# Crystals that contain carbon: volume per atom, formation energy, Young's modulus and minimum optical phonon frequency

The volume per atom, formation energy, Young's modulus and minimum optical phonon frequency were calculated for 10 crystals that contain carbon. The method is PET-OMat-S. The program is UPET.

```
crystal      structure  volume per atom (Å³)  formation energy (eV/atom)  Young's modulus (GPa)  min. optical phonon at Γ (cm⁻¹)
KAgMo2C2         P-6m2                  15.5                      0.4660                 140.42                               59
Mn3In2Re3C2      P-4m2                  13.5                      0.1757                 193.69                               71
Zr4ZnAlC2        P-6m2                  17.3                     −0.6432                 161.27                               53
ZrHfC           Pmn2_1                  16.8                     −0.6463                 235.48                               51
HfNb5C5             Cm                  12.6                     −0.6657                 360.62                              160
HfWCN             P3m1                  11.3                     −0.6935                 479.01                              129
Zr3C2N           P-31m                  12.8                     −1.0774                 346.05                              184
Sc4CN3           Pm-3m                  11.8                     −1.5062                 280.48                              235
Zr2Hf2CN3          R3m                  12.1                     −1.6317                 358.99                               87
Zr5CN4            R-3m                  12.3                     −1.6568                 342.79                               98
```

The Young's modulus ranges from 140.42 GPa for KAgMo2C2 to 479.01 GPa for HfWCN. The volume per atom and the Young's modulus tend to move in opposite directions. A larger volume per atom mostly goes with a lower Young's modulus.

HfNb5C5 is an exception. Its volume per atom is larger than that of Sc4CN3 (12.6 Å³ against 11.8 Å³). But its Young's modulus is higher: 360.62 GPa against 280.48 GPa. The mean Young's modulus is 361.46 GPa for the crystals that contain nitrogen. There are 5 of them. The mean for all other crystals is 218.30 GPa.